Worked example: Young's modulus, bulk modulus and volume per atom of crystals of space group Imma that contain carbon

Here we look at 6 crystals of space group Imma that contain carbon. For each one, the Young's modulus, bulk modulus and volume per atom were calculated with PET-OMAD-S, using UPET 0.3.1.

| crystal | Young's modulus (GPa) | bulk modulus (GPa) | volume per atom (Å³) |
|---|---|---|---|
| ScTaC2 | 414.34 | 233.61 | 11.37 |
| NbVC2 | 393.60 | 285.02 | 9.96 |
| TiTaC | 150.87 | 178.46 | 13.35 |
| Hf4SiC | 93.52 | 99.46 | 18.68 |
| Zr4SiC | 85.84 | 81.11 | 19.58 |
| Cd2AgCCl | 72.75 | 82.59 | 17.82 |

The largest volume per atom in this table is that of Zr4SiC, 19.58 Å³, while the smallest is that of NbVC2, 9.96 Å³. As a rule, crystals with a higher bulk modulus have a smaller volume per atom, though there are exceptions. Compared with Cd2AgCCl, Hf4SiC has the higher bulk modulus (99.46 GPa against 82.59 GPa), yet its volume per atom of 18.68 Å³ is larger than the 17.82 Å³ of Cd2AgCCl.